### Surface energy and ionisation energy across films with (010) faces

This table covers 8 films with (010) faces. Their surface energy and ionisation energy were calculated in VASP at the PBEsol level.

| crystal | crystal structure | film | surface energy (J/m²) | ionisation energy (eV) |
|---|---|---|---|---|
| ScInN2(010) | Cm | 5.3 Å | 1.571 | 4.449 |
| GeSnTe2(010) | Cm | 8.6 Å | 0.314 | 4.511 |
| In2CuAuO4(010) | C2/m | 5.0 Å | 0.984 | 4.660 |
| Y3AlO6(010) | Cm | 6.9 Å | 0.807 | 4.861 |
| GaInAsP(010) | Cm | 8.1 Å | 0.637 | 5.123 |
| Al4Sb3As(010) | Cm | 4.3 Å | 0.546 | 5.266 |
| PtI2(010) | P2_1/c | 12.8 Å | 0.446 | 5.498 |
| Ge2SiN4(010) | P2_1/m | 7.6 Å | 2.368 | 5.944 |

The highest ionisation energy in the table belongs to Ge2SiN4(010) (5.944 eV), the lowest to ScInN2(010) (4.449 eV). In this table, ionisation energy and surface energy show no clear relation. Taken as a group, the 3 crystals that contain indium have a mean ionisation energy of 4.744 eV, while the others have one of 5.216 eV.